Calculated density and volume per atom for 18 crystals that contain carbon (PBE, the unnamed code). Unlike the other columns, the mean atomic mass follows from the formula alone.

| crystal | mean atomic mass (u) | density (g/cm³) | volume per atom (Å³) |
|---|---|---|---|
| Be2C3 (R-3m) | 10.8 | 1.85 | 9.7 |
| B3C (P6/mmm) | 11.1 | 2.51 | 7.4 |
| Na2C (I4/mmm) | 19.3 | 1.64 | 19.6 |
| SiC (NiAs type) | 20.0 | 3.66 | 9.1 |
| SiC (wurtzite) | 20.0 | 3.17 | 10.5 |
| Al3C2 (P6/mmm) | 21.0 | 2.46 | 14.2 |
| NbC7 (P-3m1) | 22.1 | 3.11 | 11.8 |
| Si2C (Cmcm) | 22.7 | 3.39 | 11.1 |
| Mg6CuC (Amm2) | 27.7 | 2.54 | 18.1 |
| Ca2C (P222) | 30.7 | 1.60 | 31.9 |
| Rb2ZnPdC6N6 (Fm-3m) | 31.2 | 2.38 | 21.8 |
| NbC2 (P4/mmm) | 39.0 | 4.32 | 15.0 |
| Ti6C (P6/mmm) | 42.7 | 3.93 | 18.1 |
| Zr2C (I4/mcm) | 64.8 | 7.06 | 15.2 |
| LaC (zinc blende) | 75.5 | 5.20 | 24.1 |
| Ba2C (P6/mmm) | 95.6 | 4.86 | 32.7 |
| Hf5C3 (R-3m) | 116.1 | 10.97 | 17.6 |
| W3C (I4/mmm) | 140.9 | 16.76 | 14.0 |

Range of density: from 1.60 g/cm³ for Ca2C up to 16.76 g/cm³ for W3C. Most crystals with a higher mean atomic mass have a higher density too, but the trend is not strict. Rb2ZnPdC6N6 goes against this: its mean atomic mass is higher than that of SiC (NiAs type) (31.2 u against 20.0 u), yet its density of 2.38 g/cm³ is lower than the 3.66 g/cm³ of SiC (NiAs type). The heavier atoms of Rb2ZnPdC6N6 would raise its density, but a volume per atom of 21.8 Å³, against 9.1 Å³ for SiC (NiAs type), more than offsets them. Hence Rb2ZnPdC6N6 is the less dense.

Volumes from PBE tend to be a little too large, which makes the densities a little too low.